## Tabulated density, volume per atom and band gap of crystals that contain oxygen

The table below lists the density, volume per atom and band gap of 8 crystals that contain oxygen, calculated with r2SCAN in VASP.

\begin{tabular}{lrrrr}
\hline
crystal & structure & density (g/cm³) & volume per atom (Å³) & band gap (eV) \\
\hline
RuBiO3 & R3m & 9.049 & 13.141 & 0.00 \\
Ba2HfNbO6 & P4/mmm & 7.554 & 14.114 & 0.00 \\
TaNbAl2O8 & C2 & 6.676 & 9.447 & 3.26 \\
InCuO & Cmme & 6.037 & 17.819 & 0.00 \\
VAg3O4 & I-42m & 5.992 & 15.190 & 0.82 \\
Mg6WTeO12 & R-3 & 4.947 & 10.896 & 3.91 \\
KNaNb2O6 & Pmma & 4.558 & 12.529 & 1.99 \\
Mg3Sc2Al3InO12 & Cm & 3.994 & 10.901 & 4.38 \\
\hline
\end{tabular}

In general, a larger band gap goes with a smaller volume per atom, although the trend is not strict. VAg3O4 and RuBiO3 run against this tendency. VAg3O4 has the larger band gap of the two (0.82 eV and 0.00 eV), while its volume per atom is larger (15.190 Å³ and 13.141 Å³).